### Results for crystals of space group Imm2: formation energy and volume per atom

For 15 crystals of space group Imm2, we calculated the formation energy and volume per atom with vdW-DF-cx, using SIESTA. The results are collected in the following table.

| crystal | formation energy (eV/atom) | volume per atom (Å³) |
|---|---|---|
| AuSi2P3 | −0.0896 | 19.5 |
| BeHg4Te5 | −0.1235 | 31.5 |
| CdHg4Te5 | −0.1338 | 34.2 |
| ZnHg4Te5 | −0.1401 | 32.8 |
| CuSi2P3 | −0.1781 | 18.2 |
| GeBi2Te2S2 | −0.1956 | 29.9 |
| MgHg4Te5 | −0.2534 | 34.1 |
| ZnHg2SeS2 | −0.4316 | 25.3 |
| ZnCd2SeS2 | −0.6813 | 24.7 |
| CrW2MoO12 | −2.0167 | 13.8 |
| ZrHf2Ti2N5 | −2.1577 | 10.9 |
| Mg2Zn2SiSnO8 | −2.2185 | 10.8 |
| HfWGeSnO8 | −2.2913 | 12.3 |
| MgZnAl2Ga2O8 | −2.5274 | 10.2 |
| BaSrZr2O6 | −3.5882 | 14.4 |

Crystals with a larger volume per atom mostly have a higher formation energy as well. This does not hold for MgHg4Te5 and AuSi2P3. The volume per atom of MgHg4Te5 is larger (34.1 Å³ against 19.5 Å³), but its formation energy of −0.2534 eV/atom is lower than the −0.0896 eV/atom of AuSi2P3. The tendency also breaks down for ZnHg2SeS2 and CuSi2P3. Although ZnHg2SeS2 has a larger volume per atom than CuSi2P3, 25.3 Å³ versus 18.2 Å³, its formation energy of −0.4316 eV/atom is lower than the −0.1781 eV/atom of CuSi2P3. CdHg4Te5 has the largest volume per atom of all entries (34.2 Å³), while MgZnAl2Ga2O8 has the smallest (10.2 Å³). Whether all of these crystals can be made is not something these calculations answer. A few of them are known only on paper.